I calculated the band gaps of 12 crystals of space group I-4m2 with PBE+D3(BJ), using CP2K 2026.2, and collected the results in the table below. The structures used here had already been relaxed with PBEsol. The mean atomic mass follows from the chemical formula alone, so it is not a computed result.

| crystal | band gap (eV) | mean atomic mass (u) |
|---|---|---|
| AlGa2Sb2As | 0.00 | 80.81 |
| Ga3Sb2As | 0.00 | 87.94 |
| GaIn2As3 | 0.00 | 87.35 |
| InCuAg2 | 0.00 | 98.53 |
| Ga4InSb3As2 | 0.00 | 90.88 |
| Ga3In2As4P | 0.20 | 76.95 |
| In5As2P3 | 0.23 | 81.69 |
| AlGa2As2P | 1.33 | 57.87 |
| AlGa4P5 | 1.59 | 46.07 |
| AlGa2P3 | 1.62 | 43.23 |
| Mg3Se2S | 2.66 | 43.82 |
| AlB2N3 | 3.20 | 15.10 |

I see a tendency for crystals with a higher mean atomic mass to have a smaller band gap, with some exceptions. Compare In5As2P3 with AlGa2Sb2As. With 81.69 u against 80.81 u, In5As2P3 has a higher mean atomic mass, yet its band gap of 0.23 eV is larger than the 0.00 eV of AlGa2Sb2As.